## Elemental crystals: mean nearest-neighbour distance and transverse speed of sound

Below are 10 elemental crystals. For each one the table gives the mean nearest-neighbour distance and transverse speed of sound, as calculated with PET-MAD-S 1.6 in UPET.

```json
[
  {"crystal": "Pb", "structure": "hcp", "mean nearest-neighbour distance (Å)": 3.51, "transverse speed of sound (km/s)": 0.7},
  {"crystal": "S", "structure": "Pm-3m", "mean nearest-neighbour distance (Å)": 2.57, "transverse speed of sound (km/s)": 2.1},
  {"crystal": "Cu", "structure": "hcp", "mean nearest-neighbour distance (Å)": 2.53, "transverse speed of sound (km/s)": 2.3},
  {"crystal": "Ge", "structure": "P4_32_12", "mean nearest-neighbour distance (Å)": 2.49, "transverse speed of sound (km/s)": 2.7},
  {"crystal": "Ge", "structure": "R-3", "mean nearest-neighbour distance (Å)": 2.47, "transverse speed of sound (km/s)": 2.7},
  {"crystal": "Ir", "structure": "fcc", "mean nearest-neighbour distance (Å)": 2.72, "transverse speed of sound (km/s)": 2.9},
  {"crystal": "Mg", "structure": "hcp", "mean nearest-neighbour distance (Å)": 3.17, "transverse speed of sound (km/s)": 3.4},
  {"crystal": "Fe", "structure": "fcc", "mean nearest-neighbour distance (Å)": 2.40, "transverse speed of sound (km/s)": 4.0},
  {"crystal": "Si", "structure": "diamond", "mean nearest-neighbour distance (Å)": 2.36, "transverse speed of sound (km/s)": 4.9},
  {"crystal": "C", "structure": "P6_3/mmc", "mean nearest-neighbour distance (Å)": 1.54, "transverse speed of sound (km/s)": 11.8}
]
```

There is a general tendency for the transverse speed of sound to be lower in crystals whose mean nearest-neighbour distance is larger. Exceptions exist. Take Mg: its mean nearest-neighbour distance, 3.17 Å, is larger than that of Cu, 2.53 Å. Yet its transverse speed of sound, 3.4 km/s, is higher than that of Cu, 2.3 km/s.